### Calculated lattice parameter a, density and density of states near the Fermi level of crystals of space group P-62m that contain germanium

The table holds calculated lattice parameter a, density and density of states near the Fermi level for 8 crystals of space group P-62m that contain germanium. The method was PBEsol, and the program was VASP. Note the mean atomic mass column. It is taken from the formula, not from the calculations.

| crystal | a (Å) | mean atomic mass (u) | density (g/cm³) | DOS within 0.2 eV of the Fermi level (states/eV per atom) |
|---|---|---|---|---|
| Ti3Co3SiGe2 | 6.08 | 54.9 | 7.006 | 0.8 |
| Hf3Co3SiGe2 | 6.30 | 98.4 | 11.346 | 0.7 |
| Ti2Ge | 6.89 | 56.1 | 5.870 | 0.6 |
| CoWGe | 5.99 | 105.1 | 13.293 | 1.1 |
| Zr3Cu4Ge2 | 6.36 | 74.8 | 8.011 | 0.4 |
| AlFe6Ge2 | 6.80 | 56.4 | 7.912 | 0.9 |
| Zr3Co3SiGe2 | 6.35 | 69.3 | 7.789 | 0.8 |
| TiMoGe | 6.99 | 72.1 | 7.777 | 0.9 |

The density ranges from 5.870 g/cm³ for Ti2Ge to 13.293 g/cm³ for CoWGe. Crystals with a higher density mostly have a higher mean atomic mass as well.

Not every pair follows the trend. Take AlFe6Ge2 and TiMoGe, with a density of 7.912 g/cm³ and 7.777 g/cm³. The mean atomic mass values are 56.4 u and 72.1 u. So the mean atomic mass of AlFe6Ge2 is lower, against the trend. 3 crystals in the table contain titanium. Their mean density is 6.884 g/cm³. The other crystals have a mean density of 9.670 g/cm³. Going down the group in Ti3Co3SiGe2 7.006 g/cm³, Zr3Co3SiGe2 7.789 g/cm³, Hf3Co3SiGe2 11.346 g/cm³, the density rises step by step.